## Change in volume per atom and distance to the site's neighbours for a set of point defects in crystals that contain nitrogen

The table lists the change in volume per atom and distance to the site's neighbours of 7 point defects in crystals that contain nitrogen. All values were calculated with SevenNet-0+D3(BJ) in SevenNet 0.13.0.

```
crystal     crystal structure                                             defect  change in volume (%)  mean distance to neighbours (Å)
AlGa2In3N6               P3m1                          O-doped, cell of 48 atoms                 -0.13                            2.132
ZnSiN2                    R3m  12.5% C, −1.2% biaxial strain in the (0001) plane                  0.43                            1.752
Al5GaN6                  P31m                          O-doped, cell of 36 atoms                  0.74                            2.002
Al2Ga3InN6                 Cm                          C-doped, cell of 24 atoms                  1.11                            2.030
ScIn3N4                 Pm-3m                         Hg-doped, cell of 32 atoms                  1.64                            2.483
YSc5In2N8                 R3m                         Si-doped, cell of 48 atoms                  4.47                            2.634
ScAl2In2N5                R3m                                             25% Cd                  4.67                            2.190
```

Crystals with a larger distance to the site's neighbours tend to have a larger change in volume per atom as well. Compare O-doped AlGa2In3N6 with O-doped Al5GaN6. With 2.132 Å against 2.002 Å, O-doped AlGa2In3N6 has the larger distance to the site's neighbours. Its change in volume per atom, however, is smaller, at -0.13 % against 0.74 %. The mean distance to the site's neighbours is 2.436 Å for the 3 crystals that contain scandium and 1.979 Å for all others.